Table of minimum direct gaps for crystals that contain magnesium

Below are 10 crystals that contain magnesium with their minimum direct gaps. The values come from calculations with HSE06, run in VASP. The geometries used here were relaxed with another method, PBEsol. The column for mean atomic mass follows directly from each formula.

```
crystal     structure  mean atomic mass (u)  minimum direct gap (eV)
MgHgTeSe         Pmm2                   108                    1.240
MgZn4Se2S3        R3m                    54                    2.889
MgCd5Se3S3       P3m1                    77                    1.786
Mg2Pt3O8       P6_3mc                    59                    2.951
Mg3ZnF8          C2/m                    24                    8.284
Mg2ZnCdO4      P4/mmm                    36                    3.925
CaMg2BiP         P3m1                    66                    1.244
MgZn5Te6           R3                    93                    2.304
MgCdS2          I-42d                    50                    3.311
MgZnTe2          P3m1                    86                    2.240
```

The minimum direct gap ranges from 1.240 eV for MgHgTeSe to 8.284 eV for Mg3ZnF8. The mean atomic mass and the minimum direct gap tend to move in opposite directions. A higher mean atomic mass mostly goes with a smaller minimum direct gap. Compare MgZn5Te6 and CaMg2BiP. MgZn5Te6 has a higher mean atomic mass, 93 u against 66 u. Yet its minimum direct gap is larger, 2.304 eV against 1.244 eV. Among the crystals, 5 contain zinc. On average, their minimum direct gap is 3.928 eV. The remaining crystals average 2.106 eV.